### Computed Poisson's ratio and mean nearest-neighbour distance for a set of crystals with the spinel structure

We compute the Poisson's ratio and mean nearest-neighbour distance of 15 crystals with the spinel structure with PET-OMat-S, using UPET 0.3.1, and collect the results in the table below.

| crystal | Poisson's ratio | mean nearest-neighbour distance (Å) |
|---|---|---|
| AlRu2O4 | 0.4291 | 1.898 |
| LiCo2O4 | 0.3028 | 1.909 |
| SiSn2O4 | 0.4040 | 1.917 |
| ZnAl2O4 | 0.2663 | 1.940 |
| MnNi2O4 | 0.4515 | 1.963 |
| Al2PdO4 | 0.3744 | 1.977 |
| In2NiO4 | 0.4082 | 2.101 |
| In2NiS4 | 0.3771 | 2.377 |
| In2FeS4 | 0.3100 | 2.429 |
| ZnFe2Se4 | 0.3088 | 2.429 |
| Cr2CdS4 | 0.3588 | 2.438 |
| ZnIn2S4 | 0.3062 | 2.472 |
| Ga2CdS4 | 0.3366 | 2.501 |
| In2CdSe4 | 0.3716 | 2.725 |
| Y2CdSe4 | 0.3450 | 2.748 |

The Poisson's ratio and the mean nearest-neighbour distance show no clear relation in this table.